### Calculated minimum direct gap and ionisation energy of films with (100) faces that contain nitrogen

In a series of CP2K calculations with PBE, the minimum direct gap and ionisation energy were determined for 9 films with (100) faces that contain nitrogen, and the table summarizes the outcome. The structures used here were not relaxed in the present calculations but had previously been relaxed with PBEsol.

```
crystal	crystal structure	film	minimum direct gap (eV)	ionisation energy (eV)
Sc5InN6(100)	C2/m	14.3 Å	0.16	3.45
YSc2InN4(100)	I-4m2	4.6 Å	1.00	3.56
YSc4N5(100)	C2/m	13.9 Å	0.27	3.84
Sc2InN3(100)	C2/m	9.6 Å	0.29	4.10
Sc3Al2N5(100)	C2/m	17.7 Å	0.46	4.98
In3As2N(100)	Imm2	4.0 Å	1.76	5.22
In5P3N2(100)	Imm2	3.9 Å	1.77	5.46
NaGeNO(100)	Pca2_1	14.0 Å	2.35	5.54
ZnGeN2(100)	Pna2_1	5.4 Å	1.69	5.70
```

Crystals with a larger minimum direct gap tend to have a higher ionisation energy as well, although the trend is not strict. An exception to the trend appears when YSc2InN4(100) is compared with Sc2InN3(100). The minimum direct gap of YSc2InN4(100), 1.00 eV, is larger than that of Sc2InN3(100), 0.29 eV, and still its ionisation energy is lower, 3.56 eV against 4.10 eV. In the results for In5P3N2(100) and ZnGeN2(100), the expected ordering is broken once more, as the ionisation energy of In5P3N2(100), 5.46 eV, is lower than the 5.70 eV of ZnGeN2(100), even though In5P3N2(100) has the larger minimum direct gap, with 1.77 eV compared with 1.69 eV.